Listed below are 6 crystals of space group P-31c with their band gap, mean nearest-neighbour distance and lattice parameter c. All values were computed with r2SCAN using the unnamed plane-wave code.

```
crystal,band gap (eV),mean nearest-neighbour distance (Å),c (Å)
Ti6NO,0.000,2.091,9.4651
Na3CrF6,3.767,2.016,9.9873
Na3CrI6,1.614,2.896,13.8648
Na3CrCl6,2.801,2.486,12.0408
Hf6O,0.000,2.263,10.1883
Na3CrBr6,2.428,2.652,12.7562
```

A larger lattice parameter c mostly goes with a larger mean nearest-neighbour distance in these crystals. Counter to this, Na3CrF6 combines a larger lattice parameter c than Ti6NO (9.9873 Å against 9.4651 Å) with a smaller mean nearest-neighbour distance (2.016 Å against 2.091 Å). Of the crystals listed, Na3CrI6 has the largest mean nearest-neighbour distance (2.896 Å) and Na3CrF6 the smallest (2.016 Å).